The following data cover 8 point defects in crystals that contain chlorine. Their maximum gap near the Fermi level and distance to the site's neighbours were calculated with r2SCAN, using GPAW.

\begin{tabular}{lrrrr}
\hline
crystal & crystal structure & defect & max. gap near the Fermi level (eV) & mean distance to neighbours (Å) \\
\hline
CsClO3 & P2\_1/m & 25\% Se & 4.6 & 1.6637 \\
InCl & Cmcm & S-doped, cell of 24 atoms & 0.7 & 2.8132 \\
YBi2ClO4 & P4/mmm & I-doped, cell of 32 atoms & 1.8 & 3.6584 \\
KCl & rock salt & 25\% O & 3.8 & 3.0731 \\
TlCl & Cmcm & 25\% Pb, −0.5\% biaxial strain in the (100) plane & 1.6 & 3.3582 \\
PbCl2 & Pnma & 25\% Sb & 2.0 & 3.0570 \\
RbCl & R-3m & 25\% Ba, +1\% biaxial strain in the (111) plane & 5.4 & 3.4392 \\
SrCl2 & fluorite & 25\% Se & 3.8 & 3.1456 \\
\hline
\end{tabular}

There is no evident connection here between distance to the site's neighbours and maximum gap near the Fermi level. At 5.4 eV, the maximum gap near the Fermi level of RbCl with 25% Ba is the largest in the table. The maximum gap near the Fermi level of S-doped InCl, at 0.7 eV, is the smallest.